Films with (010) faces compared by density of states near the Fermi level and work function

What follows is a table of 17 films with (010) faces. For each, the density of states near the Fermi level and work function come from calculations with PBE, carried out in SIESTA 5.4.2. Before these calculations, each structure was relaxed with another method, PBEsol.

| crystal | crystal structure | film | DOS within 0.2 eV of the Fermi level (states/eV per atom) | work function (eV) |
|---|---|---|---|---|
| Ta3CN2(010) | Amm2 | 13.7 Å | 0.37 | 4.10 |
| Ca2ZnAg(010) | Amm2 | 6.1 Å | 0.83 | 2.33 |
| Ni2SiGe(010) | Pmc2_1 | 11.3 Å | 0.52 | 4.08 |
| AuSn2Sb2(010) | Aea2 | 19.7 Å | 0.38 | 4.06 |
| Ca2GaAg(010) | Amm2 | 8.2 Å | 0.83 | 2.29 |
| ZrTiSiGe(010) | P2_1/m | 7.4 Å | 0.63 | 3.45 |
| W3Si5Ge(010) | Cm | 9.1 Å | 0.52 | 4.23 |
| TiTaAl6(010) | C2/m | 7.6 Å | 0.62 | 4.08 |
| Mo2C(010) | Pbcn | 9.0 Å | 0.67 | 3.78 |
| PdPtSi2(010) | Pmc2_1 | 12.0 Å | 0.47 | 4.65 |
| FeCoB(010) | Ima2 | 10.0 Å | 0.80 | 3.38 |
| Ba3Al2Si2(010) | Immm | 7.5 Å | 0.63 | 1.92 |
| TiSi2(010) | Fddd | 10.2 Å | 0.56 | 4.44 |
| NiPtGe2(010) | P2_1/m | 3.6 Å | 0.56 | 4.84 |
| NiPdSiGe(010) | P2_1/m | 3.4 Å | 0.59 | 4.45 |
| Pd2SiGe(010) | Pmc2_1 | 12.3 Å | 0.46 | 4.12 |
| Si4C(010) | C2/m | 3.5 Å | 0.22 | 4.45 |

On the whole, the density of states near the Fermi level and the work function move in opposite directions: where the density of states near the Fermi level is higher, the work function is usually smaller. One exception is NiPdSiGe(010). Its density of states near the Fermi level of 0.59 states/eV per atom is higher than the 0.38 states/eV per atom of AuSn2Sb2(010), but its work function, at 4.45 eV, is larger than that of AuSn2Sb2(010), at 4.06 eV. On average, the work function is 4.46 eV for the 3 crystals that contain nickel and 3.66 eV for the remaining ones. Of all the crystals in the table, NiPtGe2(010) has the largest work function, at 4.84 eV, and Ba3Al2Si2(010) has the smallest, at 1.92 eV.